### Crystals of four elements: volume per atom and density

Calculations with PET-MAD-S 1.6+D3(BJ) in UPET 0.3.1 gave the volume per atom and density of 9 crystals of four elements, which are listed here. The mean atomic mass is derived from the formula of each crystal and is not a calculated quantity.

```
crystal      structure  volume per atom (Å³)  mean atomic mass (u)  density (g/cm³)
Zn3CdBr2Cl6       P3m1                22.835                  56.8            4.127
AlGa3As2P2        Fmm2                21.231                  56.0            4.379
AlIn2AsP2           Cm                24.368                  65.6            4.469
ScAl2Ga3As6       P3m1                23.407                  63.1            4.479
Ga5SbAs2P2         R3m                22.523                  68.2            5.029
Y6ScAlN8          C2/m                13.364                  44.8            5.571
CdMoTeO6       P-42_1m                13.835                  48.0            5.761
YSc2InN4         I-4m2                12.420                  43.7            5.844
HfSi2SnO8         Pmmm                 9.925                  40.1            6.711
```

Where the mean atomic mass is higher, the volume per atom is usually larger as well. The tendency does not hold for Ga5SbAs2P2 and ScAl2Ga3As6. The mean atomic mass of Ga5SbAs2P2 is higher, 68.2 u against 63.1 u, but its volume per atom, 22.523 Å³, is smaller than that of ScAl2Ga3As6, 23.407 Å³. Crystals that contain arsenic, 4 in number, average a volume per atom of 22.882 Å³. The rest average 14.476 Å³.